Here we compare 11 tungsten vacancies. For each, the table gives the outward shift of the neighbours and maximum shift of a host atom. These were calculated with EAM, using LAMMPS.

\begin{tabular}{lrrrr}
\hline
crystal & crystal structure & defect & mean outward shift of neighbours (Å) & max. shift of a host atom (Å) \\
\hline
CuW & P4/mmm & W vacancy, −3\% biaxial strain in the (001) plane, cell of 31 atoms & -0.1 & 0.40 \\
AgW3 & P2/m & W vacancy (site 2 of 2), cell of 23 atoms & 0.0 & 0.20 \\
Re2W & P-3m1 & W vacancy, cell of 23 atoms & 0.0 & 0.17 \\
ZrW2 & I4\_1/amd & W vacancy, −2.4\% biaxial strain in the (001) plane, cell of 23 atoms & -0.1 & 0.16 \\
TaWMo & I4mm & W vacancy, cell of 26 atoms & 0.0 & 0.10 \\
TaW & Cmmm & W vacancy, cell of 31 atoms & -0.1 & 0.09 \\
W4Mo3 & I4/mmm & W vacancy (next to 4 Mo and 4 W), cell of 34 atoms & -0.1 & 0.08 \\
W6Mo & C2/m & W vacancy (next to 2 Mo and 6 W), cell of 27 atoms & -0.1 & 0.08 \\
TaW3 & Fm-3m & W vacancy (next to 4 Ta and 4 W), cell of 31 atoms & -0.1 & 0.07 \\
W2Mo & P-3m1 & W vacancy, cell of 26 atoms & -0.1 & 0.07 \\
WMo & C2/m & W vacancy (next to 2 Mo and 6 W), cell of 23 atoms & 0.0 & 0.07 \\
\hline
\end{tabular}

Among the crystals that contain molybdenum, 5 in all, the mean maximum shift of a host atom is 0.08 Å. Among the remaining ones it is 0.18 Å. The maximum shift of a host atom and the outward shift of the neighbours show no clear relation in this table.